The table below lists the mean nearest-neighbour distance and minimum direct gap of 9 crystals that contain sulfur, all calculated with r2SCAN+rVV10 in the unnamed code.

| crystal | structure | mean nearest-neighbour distance (Å) | minimum direct gap (eV) |
|---|---|---|---|
| Cd2SeS | R-3m | 2.755 | 0.3 |
| Bi4Sb2Te8S | C2/m | 3.028 | 0.4 |
| Ca3GeS | Imma | 2.762 | 0.9 |
| Sn4TeSeS2 | Pm | 2.680 | 0.9 |
| LaTa2AlS8 | Cm | 2.328 | 1.2 |
| AgBP2S6 | C2 | 2.038 | 1.3 |
| WTeS | R3m | 2.524 | 1.6 |
| Al8Te2Se3S3 | P3m1 | 2.455 | 1.8 |
| ScAgS2 | P3m1 | 2.500 | 2.3 |

As a general tendency, where the minimum direct gap is larger, the mean nearest-neighbour distance is smaller. This does not hold for every pair. Although the minimum direct gap of ScAgS2 (2.3 eV) is larger than that of AgBP2S6 (1.3 eV), the mean nearest-neighbour distance of ScAgS2 is larger: 2.500 Å against 2.038 Å. The largest minimum direct gap in the table belongs to ScAgS2, at 2.3 eV, and the smallest to Cd2SeS, at 0.3 eV.